Table: mean nearest-neighbour distance, Poisson's ratio and Debye temperature for crystals that contain lanthanum

For 12 crystals that contain lanthanum, the mean nearest-neighbour distance, Poisson's ratio and Debye temperature were computed with SevenNet-0 in SevenNet 0.13.0. The table shows them.

\begin{tabular}{lrrrr}
\hline
crystal & structure & mean nearest-neighbour distance (Å) & Poisson's ratio & elastic Debye temperature (K) \\
\hline
CaLaTiAlO6 & F-43m & 2.065 & 0.27 & 651.47 \\
LaTiAl2O6 & P4/mmm & 1.987 & 0.32 & 622.88 \\
La3Y3TaNbO14 & P1 & 2.127 & 0.25 & 439.40 \\
LaLuSc2O6 & P-3m1 & 2.123 & 0.33 & 438.52 \\
LaYGa2O6 & P-3m1 & 2.019 & 0.35 & 420.79 \\
La2YAlO6 & P2\_1 & 2.033 & 0.30 & 400.69 \\
La2YAlO6 & C2/m & 2.067 & 0.36 & 390.42 \\
LaYNb2O8 & C2 & 1.988 & 0.35 & 365.36 \\
La2CuS4 & I4/mmm & 2.568 & 0.36 & 272.60 \\
LaYTe2O2 & Aea2 & 2.552 & 0.35 & 247.10 \\
SrLa3Bi2 & Immm & 3.367 & 0.40 & 112.08 \\
Cs2LiLaI6 & Fm-3m & 3.276 & 0.32 & 103.09 \\
\hline
\end{tabular}

In most cases, the crystal with the larger mean nearest-neighbour distance has the lower Debye temperature. An exception is La3Y3TaNbO14: its mean nearest-neighbour distance is larger than that of LaYNb2O8 (2.127 Å against 1.988 Å), yet its Debye temperature is higher (439.40 K against 365.36 K). For CaLaTiAlO6 and La2YAlO6 (P2_1), the mean nearest-neighbour distance hardly differs (2.065 Å, 2.033 Å), while the Debye temperature does (651.47 K, 400.69 K).